**On the density and volume per atom of crystals that contain oxygen**

The following table lists 13 crystals that contain oxygen together with their density and volume per atom, values that were obtained from PET-OMat-S calculations carried out in UPET 0.3.1. It should be kept in mind that the mean atomic mass is determined by the formula and is not an outcome of the calculations.

```
crystal     structure  mean atomic mass (u)  density (g/cm³)  volume per atom (Å³)
HfO2         P4_2/nmc                  70.2           10.358                 11.25
BaCuB2O5           C2                  33.6            4.066                 13.72
ZrNbO4         P4/mmm                  41.4            6.271                 10.95
V2O5             R-3m                  26.0            2.389                 18.06
Y4Zr3HfO14       R-3m                  46.9            5.856                 13.30
Hf3GeO8          Immm                  61.3            8.506                 11.98
Al2CuO4          Imma                  25.9            4.451                  9.67
TiSn3O8            P2                  44.3            6.183                 11.91
LaYGa2O6       P4/mmm                  46.3            6.605                 11.65
KScHf2O6         Amm2                  53.7            6.375                 13.99
Li2W2O7           P-1                  44.9            5.708                 13.05
Ga2O3            R-3c                  37.5            6.164                 10.10
LiLaVO4        P4/nmm                  37.3            5.054                 12.24
```

The mean atomic mass and the density broadly move together in this set, so that crystals with a higher mean atomic mass mostly show a higher density as well. The comparison between Y4Zr3HfO14 and ZrNbO4 does not fit this picture. The mean atomic mass of Y4Zr3HfO14 is 46.9 u, higher than the 41.4 u of ZrNbO4, but the density of Y4Zr3HfO14 is lower, at 5.856 g/cm³ compared with 6.271 g/cm³. The volume per atom of Y4Zr3HfO14, 13.30 Å³, exceeds that of ZrNbO4, 10.95 Å³, by enough to make Y4Zr3HfO14 the less dense crystal, even though its atoms are heavier on average.